Table of mean nearest-neighbour distance and density for crystals of space group Cmmm

For 14 crystals of space group Cmmm, mean nearest-neighbour distance and density were computed using r2SCAN in VASP, and the results are collected below. Mean atomic masses come from the formulas, not from the calculations.

```
crystal     mean nearest-neighbour distance (Å)  mean atomic mass (u)  density (g/cm³)
Mg6Te5Se                                  2.869                 71.90              4.7
Mg3ZnSe4                                  2.698                 56.77              4.7
CrMo                                      2.581                 73.97              9.0
VW3Si8                                    2.568                 68.93              8.7
Al3Cu2Ir                                  2.554                 66.71              8.5
Al4CoNiPt2                                2.523                 76.96              9.9
Zr3HfN4                                   2.264                 63.52              8.8
Ba3HfSn2O9                                2.238                 64.79              7.6
Zr2SnPb3O9                                2.184                 71.12              8.3
Ti3CN2                                    2.126                 30.60              5.2
Sr3ZrTi2O9                                2.113                 39.59              5.2
ScAlGa2N4                                 2.082                 33.43              5.8
AlMoO4                                    1.893                 31.15              5.2
Si3SnO8                                   1.804                 27.58              5.2
```

The mean nearest-neighbour distance ranges from 1.804 Å for Si3SnO8 to 2.869 Å for Mg6Te5Se. A larger mean nearest-neighbour distance tends to come with a higher mean atomic mass in this set. Not every pair fits. Mg3ZnSe4 has 2.698 Å for the mean nearest-neighbour distance and Zr2SnPb3O9 has 2.184 Å, but the mean atomic mass of Mg3ZnSe4 (56.77 u) is lower than that of Zr2SnPb3O9 (71.12 u).